Table of minimum direct gaps for crystals of three elements

For 18 crystals of three elements the calculated minimum direct gaps are given below. The calculations used PBE0 and were run in VASP 6.6.1. The crystal structures had been relaxed with PBE+D3(BJ) before these calculations. The mean atomic masses were worked out from the formulas alone.

| crystal | minimum direct gap (eV) | mean atomic mass (u) |
|---|---|---|
| Bi3SbTe6 (R3m) | 0.8 | 151.43 |
| Sb4Te5S (Pm) | 1.0 | 115.71 |
| Ga3InSe4 (P3m1) | 2.1 | 79.98 |
| Mo4Te5S3 (Pm) | 2.1 | 93.17 |
| ZrHf2Se6 (P-3m1) | 2.4 | 102.45 |
| ZrPtS4 (P2/m) | 2.4 | 69.09 |
| WSeS (P-3m1) | 3.0 | 98.29 |
| TiPbBr6 (R3) | 3.1 | 91.81 |
| LiInBr4 (Cmmm) | 3.4 | 73.56 |
| LiScBr4 (Cmmm) | 4.1 | 61.92 |
| LiAlBr4 (Cmmm) | 4.3 | 58.92 |
| ZrTiCl8 (P2) | 4.5 | 42.27 |
| NaGaBr4 (Cmcm) | 5.5 | 68.72 |
| ZrHfCl8 (P2) | 5.7 | 55.33 |
| Mg3H4O5 (P-3m1) | 6.5 | 13.08 |
| LiHO (R3m) | 7.5 | 7.98 |
| AlHO2 (Pmmn) | 7.6 | 15.00 |
| AlHO2 (Pnma) | 8.5 | 15.00 |

In most pairs of crystals, the one with the higher mean atomic mass has the smaller minimum direct gap. Compare WSeS and Ga3InSe4: mean atomic mass 98.29 u and 79.98 u, minimum direct gap 3.0 eV and 2.1 eV. Here the crystal with the higher mean atomic mass has the larger minimum direct gap, against the trend. The mean atomic mass hardly separates ZrPtS4 (69.09 u) from NaGaBr4 (68.72 u), while the minimum direct gap does: 2.4 eV compared with 5.5 eV. The mean minimum direct gap is 7.5 eV for the 4 crystals that contain hydrogen and 3.2 eV for the rest. The minimum direct gap is largest for AlHO2 (Pnma), with 8.5 eV, and smallest for Bi3SbTe6, with 0.8 eV.